Point defects in crystals that contain phosphorus, computed defect formation energy and maximum shift of a host atom

This table holds defect formation energy and maximum shift of a host atom for 9 point defects in crystals that contain phosphorus, all calculated in GPAW at the PBEsol level.

<table>
<tr><th>crystal</th><th>crystal structure</th><th>defect</th><th>defect formation energy (eV)</th><th>max. shift of a host atom (Å)</th></tr>
<tr><td>AlBP2</td><td>R3m</td><td>Li interstitial, cell of 29 atoms</td><td>0.5</td><td>0.1</td></tr>
<tr><td>WPCl</td><td>–</td><td>W-on-P antisite, sheet, cell of 36 atoms</td><td>3.2</td><td>0.1</td></tr>
<tr><td>Sr3P4</td><td>Fdd2</td><td>Sr vacancy (site 2 of 2), cell of 27 atoms</td><td>2.0</td><td>0.1</td></tr>
<tr><td>MgCuP</td><td>Pnma</td><td>Cu-on-P antisite, cell of 24 atoms</td><td>1.9</td><td>0.2</td></tr>
<tr><td>B2PN</td><td>R3m</td><td>B interstitial, cell of 29 atoms</td><td>1.9</td><td>0.7</td></tr>
<tr><td>Al3AsP2</td><td>P3m1</td><td>P interstitial, −1.2% biaxial strain in the (0001) plane, cell of 25 atoms</td><td>3.2</td><td>0.8</td></tr>
<tr><td>NiSi3P4</td><td>I-42m</td><td>P interstitial, cell of 33 atoms</td><td>2.5</td><td>1.0</td></tr>
<tr><td>BP</td><td>wurtzite</td><td>P interstitial, cell of 37 atoms</td><td>8.0</td><td>1.1</td></tr>
<tr><td>TaNbP2</td><td>Cm</td><td>Kr interstitial, cell of 37 atoms</td><td>11.6</td><td>1.8</td></tr>
</table>

As a rule, the defect formation energy is higher in crystals whose maximum shift of a host atom is larger. An exception: the B interstitial in B2PN has a larger maximum shift of a host atom than the W-on-P antisite in WPCl (0.7 Å, 0.1 Å), while its defect formation energy of 1.9 eV is lower than the 3.2 eV of the W-on-P antisite in WPCl.

The defects are treated as neutral, with energies for atom exchange against the pure elements.